## Computed band gap, mean nearest-neighbour distance and bulk modulus, crystals that contain cadmium

Entries: 6 crystals that contain cadmium. Columns: band gap, mean nearest-neighbour distance and bulk modulus, as calculated with PBE in GPAW 26.7.0.

| crystal | structure | band gap (eV) | mean nearest-neighbour distance (Å) | bulk modulus (GPa) |
|---|---|---|---|---|
| ZnCdHg2S4 | P-42m | 0.400 | 2.454 | 56 |
| Zn3CdTe4 | P3m1 | 0.801 | 2.692 | 41 |
| LiCdAs | half-Heusler | 0.000 | 2.741 | 48 |
| ZnCdHg2Te4 | I-42m | 0.000 | 2.754 | 36 |
| Na6CdCl8 | Fm-3m | 4.121 | 2.761 | 20 |
| HgCdTe2 | P3m1 | 0.000 | 2.866 | 34 |

HgCdTe2 has the largest mean nearest-neighbour distance (2.866 Å), ZnCdHg2S4 the smallest (2.454 Å). Crystals with a larger mean nearest-neighbour distance mostly have a lower bulk modulus.

Not every pair follows this. For LiCdAs the mean nearest-neighbour distance is 2.741 Å, for Zn3CdTe4 it is 2.692 Å, yet the bulk modulus of LiCdAs, at 48 GPa, is higher than the 41 GPa of Zn3CdTe4. ZnCdHg2Te4 and Na6CdCl8 have nearly the same mean nearest-neighbour distance (2.754 Å and 2.761 Å), but their bulk modulus differs clearly: 36 GPa against 20 GPa.

As is usual for PBE, the calculated band gaps tend to fall short of measured ones.